## Band gap and effective electron mass for a set of crystals that contain tellurium

Calculated with SCAN in GPAW, the band gap and effective electron mass of 6 crystals that contain tellurium are collected in the table below. Before these calculations, all structures were relaxed using r2SCAN.

| crystal | structure | band gap (eV) | electron mass (mₑ) |
|---|---|---|---|
| K2Te | antifluorite | 2.53 | 0.31 |
| CaMg2CdTe4 | Cm | 2.16 | 0.21 |
| Mg2AlCuTe4 | I-42m | 1.84 | 0.17 |
| AlGaAg2Te4 | I-4 | 0.95 | 0.09 |
| ZnCdTe2 | P3m1 | 1.00 | 0.09 |
| Cd4TeSe3 | Cm | 0.68 | 0.08 |

The largest effective electron mass in the table belongs to K2Te (0.31 mₑ), the smallest to Cd4TeSe3 (0.08 mₑ). Where effective electron mass is larger, band gap is usually larger too.